**Table of Poisson's ratio and Debye temperature for crystals that contain aluminium**

For 19 crystals that contain aluminium, the table gives the Poisson's ratio and Debye temperature as calculated with CHGNet 0.3.0 in the chgnet package.

| crystal | structure | Poisson's ratio | elastic Debye temperature (K) |
|---|---|---|---|
| AlAs | zinc blende | 0.451 | 150.06 |
| AlInP2 | P-4m2 | 0.433 | 178.35 |
| AlNi | CsCl type | 0.432 | 288.23 |
| AlIn3N4 | R3m | 0.411 | 265.64 |
| AlCoAgO3 | Imm2 | 0.408 | 283.94 |
| Al3InP4 | P-43m | 0.405 | 256.99 |
| Mg3Al | Cu3Au type | 0.393 | 274.60 |
| AlIr | CsCl type | 0.379 | 295.64 |
| CdAl2O4 | spinel | 0.356 | 496.23 |
| AlN | wurtzite | 0.354 | 711.98 |
| InAlN2 | P3m1 | 0.345 | 460.66 |
| ZnAl2O4 | spinel | 0.334 | 613.41 |
| SrCaAl2O6 | P4/mmm | 0.333 | 517.46 |
| Y2AlN3 | Immm | 0.326 | 523.49 |
| Al2O3 | R3m | 0.311 | 788.96 |
| La2AlFeO6 | P4/mmm | 0.299 | 514.62 |
| Sc2AlN3 | Immm | 0.296 | 658.52 |
| AlFeO3 | R3c | 0.294 | 632.03 |
| La3Al2FeO9 | P4/mmm | 0.289 | 540.58 |

A higher Debye temperature mostly goes with a lower Poisson's ratio in this table. The tendency does not hold for AlN and La2AlFeO6: AlN has the higher Debye temperature, 711.98 K against 514.62 K, but a higher Poisson's ratio, 0.354 against 0.299. For the 3 crystals that contain iron, the Poisson's ratio averages 0.294. The other crystals average 0.373. Of all the crystals listed, AlAs has the highest Poisson's ratio (0.451) and La3Al2FeO9 the lowest (0.289).